For 8 crystals that contain tellurium, we calculated volume per atom and density with PBE, using VASP. The results are given in the following table.

| crystal | volume per atom (Å³) | density (g/cm³) |
|---|---|---|
| Mg7Te (I4/mmm) | 44.44 | 1.391 |
| RbNa3Te2 (P-3m1) | 34.38 | 3.298 |
| P2Te (Cmmm) | 24.70 | 4.248 |
| Cd3Te5 (P-43m) | 38.96 | 5.196 |
| As2Te (P4_2/mmc) | 28.30 | 5.426 |
| MgCd2TeSe2 (P6/mmm) | 24.24 | 6.104 |
| CdPdTe6 (R-3) | 30.06 | 6.798 |
| In3Mo3Te (P4/mmm) | 24.54 | 7.345 |

The density and the volume per atom tend to move in opposite directions: a higher density usually comes with a smaller volume per atom. Not every pair follows the rule. For CdPdTe6 the density is 6.798 g/cm³ and for P2Te it is 4.248 g/cm³, yet the volume per atom of CdPdTe6 (30.06 Å³) is larger than that of P2Te (24.70 Å³). The larger volume per atom of CdPdTe6 would by itself make it less dense than P2Te. However, its mean atomic mass of 123.05 u, compared with 63.18 u for P2Te, is high enough that CdPdTe6 ends up denser. Density is the ratio of these two quantities, so this accounts for the difference completely. The volume per atom ranges from 24.24 Å³ for MgCd2TeSe2 to 44.44 Å³ for Mg7Te.